### Crystals of three elements: maximum atomic spin moment, Fermi velocity and degree of spin polarisation near the Fermi level

The table lists the maximum atomic spin moment, Fermi velocity and degree of spin polarisation near the Fermi level of 8 crystals of three elements, as calculated with LDA (VWN) in FLEUR. The geometries used here had been relaxed with PBEsol. The column of mean atomic masses is taken from the formulas and does not stem from the calculations.

```
crystal                max. spin moment of an atom (μB)  mean Fermi velocity (×10⁵ m/s)  mean atomic mass (u)  degree of spin polarisation (%)
CoNiSi (half-Heusler)                              0.81                            1.99                 48.57                            56.63
MnNi2Pt (Cmmm)                                     3.32                            2.82                 91.85                             2.87
FeNi2Pt (Cmmm)                                     2.87                            2.73                 92.08                            57.98
NbCo2Ni (P4/mmm)                                   0.33                            2.26                 67.37                            36.21
CoPdPt (Imm2)                                      1.95                            3.38                120.14                            50.83
CoNi2Pd (F-43m)                                    1.90                            1.98                 70.68                            72.91
CoNiPt2 (Cm)                                       1.83                            2.74                126.95                            47.61
FeNi2Ge (P4/mmm)                                   1.95                            1.80                 61.47                            72.07
```

The degree of spin polarisation near the Fermi level ranges from 2.87 % for MnNi2Pt to 72.91 % for CoNi2Pd. The Fermi velocity is mostly lower where the degree of spin polarisation near the Fermi level is higher. This tendency is not followed by CoPdPt and NbCo2Ni. Although CoPdPt has the higher degree of spin polarisation near the Fermi level (50.83 % against 36.21 %), its Fermi velocity is higher (3.38 ×10⁵ m/s against 2.26 ×10⁵ m/s). The mean degree of spin polarisation near the Fermi level amounts to 39.82 % among the 4 crystals that contain platinum and to 59.45 % among the rest.